We calculated the Young's modulus, formation energy and elastic constant C44 of 9 crystals that contain tin. The method was PET-MAD-S 1.6, and the program was UPET 0.3.1. The results fill the table below.

```
crystal	structure	Young's modulus (GPa)	formation energy (eV/atom)	C44 (GPa)
CsSnICl2	P4/mmm	25	-1.4897	4
SnS	rock salt	72	-0.4254	17
Li2MgGe2Sn	R3m	72	-0.2731	30
Si4Ge7Sn	P3m1	103	0.0659	35
Si5Ge6Sn	P3m1	105	0.0598	37
Hf2GeSnC2	P3m1	98	0.0781	38
Si5Sn	P3m1	111	0.1083	39
GeSn2Te2Se	P-3m1	65	-0.2302	40
Si4Ge5Sn	I-4	107	0.0291	53
```

At the top for formation energy stands Si5Sn, with 0.1083 eV/atom. At the bottom stands CsSnICl2, with -1.4897 eV/atom. In most cases, the crystal with the higher formation energy also has the higher Young's modulus. The tendency does not hold for Hf2GeSnC2 and Si4Ge5Sn. With 0.0781 eV/atom against 0.0291 eV/atom, Hf2GeSnC2 has the higher formation energy, but with 98 GPa against 107 GPa, its Young's modulus is lower. Split the table in two. The 6 crystals that contain germanium average -0.0451 eV/atom in formation energy, the rest -0.6023 eV/atom.